## Films that contain rhenium, with calculated surface energy and mean nearest-neighbour distance

SevenNet was used to calculate the surface energy and mean nearest-neighbour distance of 7 films that contain rhenium with SevenNet-l3i5, and the results were entered in the table.

| crystal | crystal structure | film | surface energy (J/m²) | mean nearest-neighbour distance (Å) |
|---|---|---|---|---|
| Ta2RuRe(110) | Heusler | 6.8 Å | 2.2 | 2.6738 |
| ReW2(001) | Fmmm | 13.3 Å | 3.2 | 2.6632 |
| HfReTe2S2(110) | Imm2 | 5.3 Å | 0.3 | 2.5148 |
| Fe3Re(0001) | P6_3/mmc | 6.0 Å | 2.7 | 2.4697 |
| Co2ReWP2(100) | Pmn2_1 | 3.8 Å | 1.8 | 2.3168 |
| CoReP(010) | Pnma | 7.5 Å | 1.7 | 2.2640 |
| CoReB(100) | Pnma | 8.3 Å | 3.3 | 2.1476 |

Of the crystals listed, Ta2RuRe(110) had the largest mean nearest-neighbour distance, 2.6738 Å, and CoReB(100) had the smallest mean nearest-neighbour distance, 2.1476 Å. The mean nearest-neighbour distance and the surface energy showed no evident connection among these crystals.